Data for crystals with the half-Heusler structure: band gap, formation energy and lattice parameter a

For 6 crystals with the half-Heusler structure, the band gap, formation energy and lattice parameter a were calculated with optB88-vdW, using CP2K 2026.2. The values are given in the table below.

| crystal | band gap (eV) | formation energy (eV/atom) | a (Å) |
|---|---|---|---|
| MgAgN | 0.0 | 0.14 | 5.561 |
| YPtSb | 0.0 | -1.19 | 6.646 |
| LiZnAs | 0.4 | -0.54 | 5.994 |
| ScPtSb | 0.6 | -1.13 | 6.416 |
| TiPdGe | 0.7 | -0.59 | 5.980 |
| TiPtGe | 0.9 | -0.85 | 6.005 |

The lattice parameter a ranges from 5.561 Å for MgAgN to 6.646 Å for YPtSb. For most entries, a larger lattice parameter a is accompanied by a lower formation energy. LiZnAs and TiPdGe run against this tendency. Although LiZnAs has the larger lattice parameter a (5.994 Å, compared with 5.980 Å for TiPdGe), its formation energy of -0.54 eV/atom is higher than the -0.59 eV/atom of TiPdGe. For the 3 crystals that contain platinum, the mean lattice parameter a is 6.356 Å. For the remaining crystals it is 5.845 Å.